The Fermi velocity and density of states near the Fermi level given below for 10 crystals of three elements come from calculations with LAK in VASP. The crystal structures had been relaxed beforehand with PBE. The column of mean atomic masses is derived from the formulas, not from the calculations.

```
crystal  structure  mean Fermi velocity (×10⁵ m/s)  mean atomic mass (u)  DOS within 0.2 eV of the Fermi level (states/eV per atom)
Mg2InAu       Pmm2                           10.62                    90                                                       0.30
TaMoN2       P-3m1                            6.05                    76                                                       0.40
ZrTaN2      P4/mmm                            9.19                    75                                                       0.40
Mn2ZnPt       P4mm                            3.78                    93                                                       0.54
NiCuRu        P3m1                            3.23                    74                                                       1.08
ZrWN2         R-3m                            6.31                    76                                                       0.45
TaNbC2        R-3m                            7.78                    74                                                       0.32
NbVN2         P3m1                            2.92                    43                                                       0.42
Nb2BO         R-3m                            7.72                    53                                                       0.26
In2SbAs       C222                           10.13                   107                                                       0.39
```

Mg2InAu stands out with the highest Fermi velocity, 10.62 ×10⁵ m/s, whereas the lowest value, 2.92 ×10⁵ m/s, is found for NbVN2. There is a general tendency for the density of states near the Fermi level to be lower where the Fermi velocity is higher. In2SbAs and Nb2BO run against this tendency. Although the Fermi velocity of In2SbAs is higher, 10.13 ×10⁵ m/s as against 7.72 ×10⁵ m/s, its density of states near the Fermi level (0.39 states/eV per atom) is higher than that of Nb2BO (0.26 states/eV per atom).